For 7 films with (11-20) faces we calculated the electron affinity, ionisation energy and minimum direct gap with PBE+D3(BJ) in CP2K 2026.2, and the results are in the table below. All geometries were relaxed with r2SCAN beforehand.

```
crystal,crystal structure,film,electron affinity (eV),ionisation energy (eV),minimum direct gap (eV)
Ga2SbAs(11-20),P3m1,10.6 Å,3.98,4.788,0.8
AlGa4As5(11-20),R3m,6.0 Å,4.63,4.958,0.6
Cd2Hg2Te3Se(11-20),R3m,4.6 Å,3.49,5.255,1.8
AlGa2AsP2(11-20),P3m1,7.9 Å,4.18,5.435,1.5
Cd3Hg2Se2S3(11-20),R3m,8.6 Å,4.36,5.583,1.2
MgSe(11-20),wurtzite,6.3 Å,3.20,5.996,2.8
Mg2Hg2SeS3(11-20),R3m,4.2 Å,3.69,6.122,2.4
```

On the whole, the minimum direct gap and the electron affinity move in opposite directions: a larger minimum direct gap tends to come with a smaller electron affinity. AlGa2AsP2(11-20) and Ga2SbAs(11-20) do not follow this. The minimum direct gap of AlGa2AsP2(11-20) is larger (1.5 eV versus 0.8 eV), but its electron affinity of 4.18 eV is larger than the 3.98 eV of Ga2SbAs(11-20). Crystals that contain selenium (4 of them) have a mean minimum direct gap of 2.0 eV, compared with 1.0 eV for the others.